The density and band gap below were calculated for 16 crystals of space group P-4m2 with r2SCAN, using the unnamed plane-wave code. The mean atomic mass is not a calculated result. It follows directly from the formula.

| crystal | mean atomic mass (u) | density (g/cm³) | band gap (eV) |
|---|---|---|---|
| Si3Sn | 50.74 | 3.60 | 0.4 |
| B2BiAs | 76.38 | 7.51 | 0.5 |
| Si3Ge | 39.22 | 3.14 | 0.6 |
| CdHgS2 | 94.28 | 6.09 | 0.6 |
| Cd2TeSe | 107.85 | 5.59 | 0.9 |
| Al2SbP | 51.67 | 3.48 | 1.0 |
| AlBP2 | 24.93 | 2.60 | 1.0 |
| Ga4SbP3 | 61.70 | 4.62 | 1.1 |
| NaTlS2 | 72.87 | 4.33 | 1.1 |
| GaInP2 | 61.62 | 4.47 | 1.4 |
| Ga2AsP | 61.34 | 4.75 | 1.6 |
| SiC3 | 16.03 | 3.33 | 1.7 |
| Ga3InP4 | 55.99 | 4.31 | 1.7 |
| HfSnO4 | 60.20 | 8.84 | 2.6 |
| HfSiO4 | 45.10 | 7.30 | 3.2 |
| Al2GaN3 | 27.62 | 4.27 | 3.5 |

There is a trend here. As the mean atomic mass goes up, the density tends to go up too. Expect some exceptions. Here is a case that breaks the rule. NaTlS2 has a mean atomic mass of 72.87 u, HfSiO4 one of 45.10 u. So the mean atomic mass is higher for NaTlS2. Its density is 4.33 g/cm³, though, and that is lower than 7.30 g/cm³ for HfSiO4. NaTlS2 is less dense than HfSiO4, even though its atoms are heavier. The reason is that they take up more room: 28.0 Å³ per atom against 10.3 Å³. Look at one pair: Ga2AsP and HfSnO4. The mean atomic mass hardly differs (61.34 u, 60.20 u). The density differs a good deal (4.75 g/cm³, 8.84 g/cm³).